This screening covered 10 crystals of space group P-4m2 that contain antimony. Their lattice parameter a and density were computed with PBE+D4 in CP2K and are collected in the table. Mean atomic masses were not computed in this study but derived from the formulas.

\begin{tabular}{lrrr}
\hline
crystal & mean atomic mass (u) & a (Å) & density (g/cm³) \\
\hline
InBSb2 & 92 & 4.080 & 5.919 \\
Al2SbP & 52 & 4.100 & 3.518 \\
Ga2SbAs & 84 & 4.189 & 5.396 \\
Al4BiSb3 & 85 & 4.406 & 4.718 \\
Ga4BiSb3 & 107 & 4.405 & 5.939 \\
In4BiSb3 & 129 & 4.705 & 5.912 \\
In2SbP & 96 & 4.406 & 5.239 \\
GaInSb2 & 107 & 4.481 & 5.555 \\
In2SbAs & 107 & 4.491 & 5.531 \\
GaAlSb2 & 85 & 4.354 & 4.852 \\
\hline
\end{tabular}

Where the lattice parameter a is larger, the mean atomic mass is usually higher too. The trend has exceptions. Ga2SbAs has a larger lattice parameter a than InBSb2 (4.189 Å against 4.080 Å), yet its mean atomic mass, 84 u, is lower than that of InBSb2, 92 u. If we split the table into crystals that contain bismuth and those that do not, the 3 in the first group have a mean lattice parameter a of 4.505 Å and the rest a mean of 4.300 Å. Although the lattice parameter a of InBSb2 (4.080 Å) is close to that of Al2SbP (4.100 Å), their mean atomic mass differs clearly, at 92 u and 52 u.